Maximum atomic spin moment and density of crystals that contain magnesium

Below you'll find maximum atomic spin moment and density for 11 crystals that contain magnesium. These are calculated values. I used VASP 6.6.1 with PBEsol.

```
crystal,max. spin moment of an atom (μB),density (g/cm³)
MgMnCd2S4 (Pm),4.2,3.863
MgMn2O4 (Fddd),3.5,4.383
MgMn3Se4 (P-4m2),4.0,4.396
Mg2Mn3AlSe8 (R-3m),3.7,4.727
Mg3Mn4O7 (Immm),4.2,4.813
MgCr4CoO8 (F-43m),2.9,4.849
MgCr2Se4 (spinel),3.0,4.940
Mg2ZnCoO4 (P4mm),2.5,5.239
Sr2MgOsO6 (Fm-3m),1.1,6.634
MgCuW2O8 (P2),0.6,7.461
MgCo3Ni3Sn6 (Cmm2),0.5,8.829
```

There is a rough inverse trend. A higher density mostly comes with a smaller maximum atomic spin moment. Mg3Mn4O7 and MgMn2O4 go against this. Mg3Mn4O7 has the higher density of the two (4.813 g/cm³ against 4.383 g/cm³), but its maximum atomic spin moment is larger: 4.2 μB against 3.5 μB. The mean maximum atomic spin moment is 3.9 μB for the 5 crystals that contain manganese. For all others it is 1.8 μB.